Densities of states near the Fermi level of crystals of four elements

The table lists the densities of states near the Fermi level of 18 crystals of four elements, calculated with PBEsol in FLEUR. The mean atomic mass is not a result of the calculations but follows from the formula.

```
crystal               DOS within 0.2 eV of the Fermi level (states/eV per atom)  mean atomic mass (u)
Ti4V2CN (P-3m1)                                                            1.13                 39.92
MnFe2CoB2 (Cm)                                                             0.71                 41.20
Al2InAsN2 (P3m1)                                                           0.19                 45.29
ZrNb2CN2 (I4/mmm)                                                          0.41                 52.84
MnCoNi5Cu (Pmmm)                                                           1.09                 58.86
TaMo2C2N (P-3m1)                                                           0.47                 68.48
ZrHfNb2Si4 (Pmmm)                                                          0.50                 70.98
HfTi2IrSi4 (Pm)                                                            0.49                 72.35
La2MnFeSi2 (P-4m2)                                                         1.07                 74.13
InBSbAs (Pmm2)                                                             0.47                 80.58
ZrHf2CN2 (I4/mmm)                                                          0.24                 81.37
MnFe5Co2Pt2 (P4/mmm)                                                       0.90                 84.22
TaWCN (Pmm2)                                                               0.09                 97.70
Ni3CuSn2Bi (Cm)                                                            0.51                 98.00
VCo2Ir2Ge (P-6m2)                                                          0.90                104.31
GeSnPb3C3 (Pm)                                                             0.18                106.12
CoPt5Si2Ge (Amm2)                                                          0.53                129.24
AgPtRhBi (F-43m)                                                           0.79                153.71
```

Ti4V2CN has the highest density of states near the Fermi level in the table, 1.13 states/eV per atom, and TaWCN the lowest, 0.09 states/eV per atom. Knowing the density of states near the Fermi level tells us little about the mean atomic mass here. The 4 crystals that contain manganese have a mean density of states near the Fermi level of 0.94 states/eV per atom, the others one of 0.49 states/eV per atom.